### Indium-doped crystals that contain oxygen, with calculated substitution energy, change in volume per atom and distance to the site's neighbours

The table below lists the substitution energy, change in volume per atom and distance to the site's neighbours of 11 indium-doped crystals that contain oxygen, all calculated with PBEsol in the unnamed code.

| crystal | crystal structure | defect | substitution energy (eV) | change in volume (%) | mean distance to neighbours (Å) |
|---|---|---|---|---|---|
| MgZnCdO3 | Cm | In-doped, cell of 36 atoms | 0.233 | 2.2 | 2.081 |
| Pb3O4 | Pbam | In-doped, cell of 28 atoms | -0.711 | -2.8 | 2.211 |
| K6MnO4 | P6_3mc | In-doped, cell of 44 atoms | 0.144 | 3.1 | 2.100 |
| ZrO2 | Pca2_1 | In-doped, cell of 24 atoms | 7.800 | 1.2 | 2.230 |
| Mg2GeO4 | spinel | In-doped, cell of 56 atoms | 3.212 | 2.1 | 2.037 |
| PbO2 | Pa-3 | In-doped, cell of 24 atoms | -0.214 | -0.6 | 2.188 |
| WO3 | P4/ncc | In-doped, cell of 32 atoms | 9.057 | 5.8 | 2.059 |
| IrO2 | Pa-3 | In-doped, cell of 24 atoms | -1.275 | 2.7 | 2.131 |
| Bi2SeO2 | I4/mmm | In-doped, cell of 25 atoms | 0.016 | -1.2 | 2.251 |
| ZnCdO2 | R-3m | In-doped, cell of 28 atoms | -0.456 | 1.1 | 2.223 |
| HfPbO3 | Pbam | In-doped, cell of 40 atoms | 0.945 | -1.0 | 2.295 |

The changes in volume per atom range from -2.8 % for In-doped Pb3O4 to 5.8 % for In-doped WO3. The distances to the site's neighbours and changes in volume per atom broadly run against each other: where the distance to the site's neighbours is larger, the change in volume per atom is mostly smaller.

A case that does not fit is the comparison of In-doped K6MnO4 (distance to the site's neighbours 2.100 Å, change in volume per atom 3.1 %) with In-doped Mg2GeO4 (distance to the site's neighbours 2.037 Å, change in volume per atom 2.1 %), where the larger distance to the site's neighbours is accompanied by a larger change in volume per atom. The 3 crystals that contain lead have a mean change in volume per atom of -1.5 %, compared with 2.1 % for the others.

Each defect is neutral, and its energy is stated for atoms exchanged with the pure elements.